Longitudinal speed of sound, density and Debye temperature for a set of crystals of space group Imma

Calculated with PET-OMAD-S in UPET, the longitudinal speed of sound, density and Debye temperature of 14 crystals of space group Imma are collected in the table below.

```json
[
  {"crystal": "NbVC2", "longitudinal speed of sound (km/s)": 8.4, "density (g/cm³)": 7.0, "elastic Debye temperature (K)": 724.7},
  {"crystal": "Ge2SnN4", "longitudinal speed of sound (km/s)": 7.2, "density (g/cm³)": 6.9, "elastic Debye temperature (K)": 603.1},
  {"crystal": "TiVRe", "longitudinal speed of sound (km/s)": 5.1, "density (g/cm³)": 10.5, "elastic Debye temperature (K)": 322.0},
  {"crystal": "Mg3ZnTeSe3", "longitudinal speed of sound (km/s)": 4.6, "density (g/cm³)": 4.9, "elastic Debye temperature (K)": 315.6},
  {"crystal": "TiSnS4", "longitudinal speed of sound (km/s)": 4.5, "density (g/cm³)": 3.9, "elastic Debye temperature (K)": 311.9},
  {"crystal": "ZrSnS4", "longitudinal speed of sound (km/s)": 4.4, "density (g/cm³)": 4.1, "elastic Debye temperature (K)": 298.2},
  {"crystal": "Zr4SiC", "longitudinal speed of sound (km/s)": 4.7, "density (g/cm³)": 5.7, "elastic Debye temperature (K)": 294.6},
  {"crystal": "HfSnS4", "longitudinal speed of sound (km/s)": 4.0, "density (g/cm³)": 5.2, "elastic Debye temperature (K)": 274.1},
  {"crystal": "K2Mg2SbP", "longitudinal speed of sound (km/s)": 4.1, "density (g/cm³)": 2.8, "elastic Debye temperature (K)": 263.2},
  {"crystal": "Cd2AgCCl", "longitudinal speed of sound (km/s)": 4.1, "density (g/cm³)": 7.1, "elastic Debye temperature (K)": 249.7},
  {"crystal": "ZrNbW", "longitudinal speed of sound (km/s)": 4.5, "density (g/cm³)": 10.8, "elastic Debye temperature (K)": 247.3},
  {"crystal": "ZrTaW", "longitudinal speed of sound (km/s)": 4.1, "density (g/cm³)": 13.6, "elastic Debye temperature (K)": 230.4},
  {"crystal": "InRuPb", "longitudinal speed of sound (km/s)": 3.7, "density (g/cm³)": 10.6, "elastic Debye temperature (K)": 219.2},
  {"crystal": "Pb2SeS", "longitudinal speed of sound (km/s)": 3.2, "density (g/cm³)": 8.1, "elastic Debye temperature (K)": 190.5}
]
```

Where Debye temperature is higher, longitudinal speed of sound is usually higher too. Compare HfSnS4 with ZrNbW. The Debye temperature of HfSnS4 is higher (274.1 K against 247.3 K), yet its longitudinal speed of sound (4.0 km/s) is lower than that of ZrNbW (4.5 km/s).

Comparing TiSnS4 with Zr4SiC gives another exception. The Debye temperature is higher for TiSnS4 (311.9 K, compared with 294.6 K for Zr4SiC), yet the longitudinal speed of sound of TiSnS4 is lower (4.5 km/s, compared with 4.7 km/s for Zr4SiC). Of all entries, NbVC2 has the highest Debye temperature at 724.7 K, while Pb2SeS has the lowest at 190.5 K. Debye temperature decreases at every step of the series TiSnS4 311.9 K, ZrSnS4 298.2 K, HfSnS4 274.1 K, where a single element moves down its group.